# Table of surface energy and density of states near the Fermi level for films that contain nitrogen

For 10 films that contain nitrogen, surface energy and density of states near the Fermi level were calculated with PBE using VASP and are tabulated below.

| crystal | crystal structure | film | surface energy (J/m²) | DOS within 0.2 eV of the Fermi level (states/eV per atom) |
|---|---|---|---|---|
| TiNb2CN2(110) | I4mm | 8.8 Å | 1.2 | 0.5 |
| NbVN2(11-20) | P3m1 | 4.7 Å | 1.3 | 0.5 |
| Ti4CN3(110) | P4/mmm | 10.7 Å | 1.3 | 0.5 |
| Hf5CN4(001) | I4/m | 4.6 Å | 1.6 | 0.5 |
| Ti4Al2CN(11-20) | P-3m1 | 4.5 Å | 2.3 | 0.8 |
| ZrNbN2(11-20) | P-6m2 | 7.7 Å | 2.3 | 0.7 |
| Hf2Ti2CN(010) | Cmmm | 11.4 Å | 2.4 | 0.8 |
| HfTiN(010) | Cmmm | 3.8 Å | 2.5 | 1.0 |
| Ti2N(100) | rutile | 7.4 Å | 2.7 | 1.2 |
| Ta2Nb2CN3(11-20) | P3m1 | 6.0 Å | 2.8 | 0.6 |

Surface energy and density of states near the Fermi level tend to rise together. The trend does not hold for Ta2Nb2CN3(11-20) and Ti4Al2CN(11-20). Ta2Nb2CN3(11-20) has the higher surface energy, 2.8 J/m² against 2.3 J/m², but its density of states near the Fermi level is lower, 0.6 states/eV per atom against 0.8 states/eV per atom. Of all entries, Ta2Nb2CN3(11-20) has the highest surface energy and TiNb2CN2(110) the lowest surface energy, at 2.8 J/m² and 1.2 J/m².